## Minimum optical phonon frequency and density of states near the Fermi level of crystals of space group P4/mmm

In this section I turn to 11 crystals of space group P4/mmm. Their minimum optical phonon frequency and density of states near the Fermi level, as listed below, come from calculations with optB88-vdW that I carried out in SIESTA.

```
crystal     min. optical phonon at Γ (cm⁻¹)  DOS within 0.2 eV of the Fermi level (states/eV per atom)
HfTiCN                                217.1                                                      0.299
FePt                                  153.2                                                      0.682
NaAs                                  142.9                                                      0.343
NaSb                                  112.9                                                      0.351
NaPb                                  111.2                                                      0.481
NaBi                                  106.3                                                      0.413
TaNbIr2                                83.0                                                      0.793
La2TlCdAg4                            -28.5                                                      0.716
Li2PbAsN                              -52.4                                                      0.648
HfGeN2                                -81.9                                                      0.356
SrZnO2                               -166.6                                                      0.064
```

For these crystals, density of states near the Fermi level and minimum optical phonon frequency seem to vary independently of one another. A negative frequency in the table below is my shorthand for an imaginary one, and its presence tells us that this form of the structure is unstable.